## Calculated Poisson's ratio, maximum atomic spin moment, longitudinal speed of sound and mean nearest-neighbour distance of crystals of two elements

Each of the 6 crystals of two elements below appears with its Poisson's ratio, maximum atomic spin moment, longitudinal speed of sound and mean nearest-neighbour distance, computed with PBEsol in VASP.

```
crystal	Poisson's ratio	max. spin moment of an atom (μB)	longitudinal speed of sound (km/s)	mean nearest-neighbour distance (Å)
Co3Ni (P4/mmm)	0.2967	1.633	6.4	2.4387
Ni3Pd (Cmmm)	0.3093	0.727	5.8	2.5318
CoPd3 (Cu3Au type)	0.3293	2.007	5.2	2.6858
MnS (rock salt)	0.2006	3.830	5.1	2.4750
GdAs (rock salt)	0.2333	6.795	4.3	2.9026
VAg3 (P4/mmm)	0.3465	1.553	4.3	2.7686
```

The Poisson's ratio ranges from 0.2006 for MnS to 0.3465 for VAg3. On the whole, the Poisson's ratio runs against the maximum atomic spin moment, with a larger maximum atomic spin moment usually accompanied by a lower Poisson's ratio. This does not hold for CoPd3 and Co3Ni. The maximum atomic spin moment of CoPd3 is larger (2.007 μB against 1.633 μB), while its Poisson's ratio is higher (0.3293 against 0.2967).